We calculated the work function, density of states near the Fermi level and mean nearest-neighbour distance of 17 films that contain lithium. The method was PBE, and the runs were done in CP2K.

| crystal | crystal structure | film | work function (eV) | DOS within 0.2 eV of the Fermi level (states/eV per atom) | mean nearest-neighbour distance (Å) |
|---|---|---|---|---|---|
| Li3Y2(11-20) | – | 8 Å, Y at the surface | 3.10 | 1.398 | 3.0572 |
| LiSc(0001) | – | 10 Å, Sc at the surface | 3.85 | 1.359 | 3.0527 |
| LiHf3Ge2(101) | – | 8 Å, Li at the surface | 3.80 | 0.825 | 2.7142 |
| Li2Y3Ga4(11-20) | – | 13 Å, Li at the surface | 3.65 | 0.805 | 2.6974 |
| LiNi2AgP2(100) | – | 8 Å, Ag at the surface | 5.01 | 0.680 | 2.3169 |
| LiCdNi2P2(100) | – | 8 Å, Cd at the surface | 4.50 | 0.659 | 2.3564 |
| LiGaNi2P2(100) | – | 8 Å, Ga at the surface | 4.81 | 0.614 | 2.3643 |
| LiNiP(100) | – | 8 Å, Li at the surface | 4.38 | 0.594 | 2.3192 |
| Li5Cd2(110) | – | 11 Å, Cd at the surface | 3.75 | 0.508 | 2.9122 |
| Li5Mg2(110) | – | 11 Å, Mg at the surface | 3.59 | 0.499 | 2.8769 |
| Li5Sn2(0001) | R-3m | 13.2 Å | 3.41 | 0.471 | 2.8347 |
| LiPd(110) | CsCl type | 10.4 Å | 3.93 | 0.380 | 2.5644 |
| LiAg(0001) | – | 10 Å, Ag at the surface | 4.00 | 0.359 | 2.7254 |
| LiAu(0001) | – | 10 Å, Au at the surface | 4.59 | 0.336 | 2.6226 |
| Li3Ag2(11-20) | – | 8 Å, Ag at the surface | 4.08 | 0.318 | 2.6792 |
| LiAg2(0001) | P-3m1 | 13.6 Å | 4.00 | 0.294 | 2.7536 |
| LiBC5(010) | Amm2 | 3.8 Å | 5.74 | 0.175 | 1.4587 |

Li3Y2(11-20) has the largest mean nearest-neighbour distance here, 3.0572 Å. LiBC5(010) has the smallest, 1.4587 Å. The mean nearest-neighbour distance and the work function tend to go opposite ways. A larger mean nearest-neighbour distance usually comes with a smaller work function. There can be exceptions. Compare LiSc(0001) with Li2Y3Ga4(11-20). The mean nearest-neighbour distance is 3.0527 Å for LiSc(0001) and 2.6974 Å for Li2Y3Ga4(11-20). The work function is 3.85 eV for LiSc(0001) and 3.65 eV for Li2Y3Ga4(11-20). So here the trend breaks, since the work function of LiSc(0001) is larger.